**Calculated volume per atom and density of crystals of space group P2_13**

Here we collect the volume per atom and density of 8 crystals of space group P2_13. The values come from calculations with r2SCAN, run in the unnamed plane-wave code. The mean atomic mass is not a calculated result. It follows from the formula.

| crystal | volume per atom (Å³) | mean atomic mass (u) | density (g/cm³) |
|---|---|---|---|
| PbSeO | 19.532 | 101 | 8.6 |
| FeGe | 13.146 | 64 | 8.1 |
| SnSeO | 17.195 | 71 | 6.9 |
| AlPt | 14.529 | 111 | 12.7 |
| NiSi | 11.126 | 43 | 6.5 |
| AlCo | 11.759 | 43 | 6.1 |
| GeSeO | 14.796 | 56 | 6.3 |
| PdAsSe | 19.317 | 87 | 7.5 |

The smallest volume per atom belongs to NiSi (11.126 Å³). The largest belongs to PbSeO (19.532 Å³). Crystals with a higher mean atomic mass mostly have a larger volume per atom as well. AlPt and SnSeO break the pattern. The mean atomic mass is 111 u for AlPt and 71 u for SnSeO. The volume per atom is 14.529 Å³ for AlPt and 17.195 Å³ for SnSeO, so that of AlPt is smaller. Along GeSeO 14.796 Å³, SnSeO 17.195 Å³, PbSeO 19.532 Å³, only one element is replaced, each time by the next one down its group. Each step raises the volume per atom.